**Comparing Poisson's ratio, Young's modulus, band gap and longitudinal speed of sound across crystals of space group P-43m that contain carbon**

The following table covers 12 crystals of space group P-43m that contain carbon. It shows their calculated Poisson's ratio, Young's modulus, band gap and longitudinal speed of sound, obtained with PBEsol in GPAW.

| crystal | Poisson's ratio | Young's modulus (GPa) | band gap (eV) | longitudinal speed of sound (km/s) |
|---|---|---|---|---|
| Ge7C | 0.2510 | 124.80 | 0.000 | 5.247 |
| Si4Ge3C | 0.2401 | 156.48 | 0.000 | 6.851 |
| Si7C | 0.2387 | 172.69 | 0.000 | 8.992 |
| Ge5C3 | 0.2168 | 232.57 | 0.000 | 6.787 |
| SiSn3C4 | 0.2298 | 252.07 | 1.623 | 6.824 |
| Si4GeC3 | 0.2365 | 257.89 | 0.000 | 9.140 |
| Li4AlGa3C4 | 0.1390 | 285.43 | 1.069 | 8.410 |
| Li4Al3GaC4 | 0.1274 | 296.42 | 0.958 | 9.908 |
| Si3SnC4 | 0.2014 | 353.12 | 1.678 | 9.352 |
| Ge3C5 | 0.1847 | 426.09 | 1.137 | 9.070 |
| Si3C5 | 0.1642 | 506.69 | 1.225 | 12.864 |
| SiC7 | 0.1324 | 770.68 | 2.509 | 15.344 |

The Young's modulus and the band gap tend to move together. A crystal with a higher Young's modulus usually has a larger band gap as well. Li4Al3GaC4 and SiSn3C4 go against this tendency. Li4Al3GaC4 has the higher Young's modulus of the two (296.42 GPa and 252.07 GPa), but its band gap of 0.958 eV is smaller than that of SiSn3C4, which is 1.623 eV. A further exception comes from Si3C5 and Si3SnC4. Here Si3C5 has a higher Young's modulus of 506.69 GPa, while Si3SnC4 has 353.12 GPa. Even so, the band gap of Si3C5 is smaller: 1.225 eV against 1.678 eV.